What you see in the table are the lattice parameter a and density of 8 crystals of space group I4/mmm that contain bismuth, calculated with PBEsol using GPAW 26.7.0. The mean atomic mass is just the formula's atomic masses averaged, so it is not an output of the calculations.

```
crystal   a (Å)  density (g/cm³)  mean atomic mass (u)
Sr2Bi    5.0401            5.612                   128
NaYBi    4.7757            5.617                   107
Ca4Bi2O  4.7039            5.447                    85
Ce2BiO2  3.9766            8.557                   104
Bi2SeO2  3.8710            9.660                   106
Bi2SO2   3.8161            9.237                    96
PdBi2    3.3631           12.064                   175
AgBi2    3.3394           11.262                   175
```

As a rough pattern, crystals with a higher density tend to have a smaller lattice parameter a, though not every pair follows it. Not every pair fits. For Sr2Bi the density is 5.612 g/cm³ and for Ca4Bi2O it is 5.447 g/cm³, so Sr2Bi is ahead there. Its lattice parameter a, however, is larger: 5.0401 Å for Sr2Bi, 4.7039 Å for Ca4Bi2O. The lattice parameter a spans from 3.3394 Å for AgBi2 up to 5.0401 Å for Sr2Bi.